This section reports calculated outward shift of the neighbours, maximum shift of a host atom and density of states near the Fermi level for 11 point defects in crystals that contain boron. All values were obtained with r2SCAN as implemented in VASP.

| crystal | crystal structure | defect | mean outward shift of neighbours (Å) | max. shift of a host atom (Å) | DOS within 0.4 eV of the Fermi level (states/eV per atom) |
|---|---|---|---|---|---|
| TiB2 | P6/mmm | Ti vacancy, cell of 23 atoms | -0.002 | 0.01 | 0.177 |
| SrHfB2C2 | P-3m1 | Sr vacancy, cell of 23 atoms | -0.001 | 0.02 | 0.227 |
| TiNbB4 | P6/mmm | Ti vacancy, cell of 23 atoms | -0.025 | 0.03 | 0.164 |
| YSc3B8 | P6/mmm | Sc vacancy, cell of 23 atoms | 0.016 | 0.04 | 0.233 |
| MoB2 | P6/mmm | Mo vacancy, cell of 23 atoms | -0.044 | 0.05 | 0.437 |
| WB2 | P6_3/mmc | B vacancy (site 2 of 3), cell of 47 atoms | -0.054 | 0.05 | 0.267 |
| CaRh2B2 | Fddd | Ca vacancy, cell of 29 atoms | 0.007 | 0.07 | 0.205 |
| Fe2B | I4/mcm | B vacancy, cell of 23 atoms | -0.015 | 0.09 | 0.564 |
| RuB2 | Pmmn | Ru vacancy, cell of 23 atoms | -0.076 | 0.12 | 0.240 |
| AlInB2P4 | R3m | In vacancy, cell of 31 atoms | -0.522 | 0.74 | 0.135 |
| AlB3Sb2P2 | Cmm2 | P vacancy, cell of 31 atoms | -0.483 | 2.26 | 0.132 |

As a rule, the crystals whose outward shift of the neighbours is larger are those whose maximum shift of a host atom is smaller. The tendency is not without exceptions. Not every pair follows the trend, however. The Ca vacancy in CaRh2B2 has a larger outward shift of the neighbours than the Ti vacancy in TiNbB4, with 0.007 Å compared with -0.025 Å, but its maximum shift of a host atom of 0.07 Å is larger than the 0.03 Å of the Ti vacancy in TiNbB4. The largest outward shift of the neighbours in the table belongs to the Sc vacancy in YSc3B8 (0.016 Å), the smallest to the In vacancy in AlInB2P4 (-0.522 Å).